## A table of shear modulus, elastic constant C33 and density of states near the Fermi level for crystals of three elements

We calculated the shear modulus, elastic constant C33 and density of states near the Fermi level for 13 crystals of three elements and collected the results in the table below. The method was PBEsol, and the program was the unnamed code.

```
crystal            shear modulus (GPa)  C33 (GPa)  DOS within 0.2 eV of the Fermi level (states/eV per atom)
NbMoN2 (P6_3/mmc)               249.21        809                                                        0.3
Ta2WN3 (P-6m2)                  210.21        767                                                        0.4
Zr4CN3 (I4/mmm)                 171.46        554                                                        0.3
TaAl2W5 (P-4m2)                 143.48        495                                                        0.3
NbMo2N3 (I4/mmm)                136.86        407                                                        0.5
AgRhIr2 (P3m1)                  111.64        421                                                        0.9
Fe2PdPt5 (I4/mmm)                90.80        325                                                        1.1
NiCu2Pt (P4/mmm)                 70.08        264                                                        1.3
Ti3NbGe2 (I4mm)                  63.54        312                                                        0.8
MnNiSn (P6_3/mmc)                48.17        246                                                        0.7
Y2Sc2O (P4/mmm)                  46.63        153                                                        1.1
Al6CuW (P4/mmm)                  27.62        180                                                        0.6
NbCu2Pt (P4/mmm)                 24.35        192                                                        1.2
```

Among the crystals, 3 contain platinum. Their mean density of states near the Fermi level was 1.2 states/eV per atom, while the others had a mean density of states near the Fermi level of 0.6 states/eV per atom. When we sorted the crystals by shear modulus, the density of states near the Fermi level mostly went the other way: where the shear modulus was higher, the density of states near the Fermi level was usually lower. The trend breaks for Fe2PdPt5 and Al6CuW. Although the shear modulus of Fe2PdPt5 is higher (90.80 GPa, compared with 27.62 GPa for Al6CuW), the density of states near the Fermi level of Fe2PdPt5 is higher (1.1 states/eV per atom, compared with 0.6 states/eV per atom).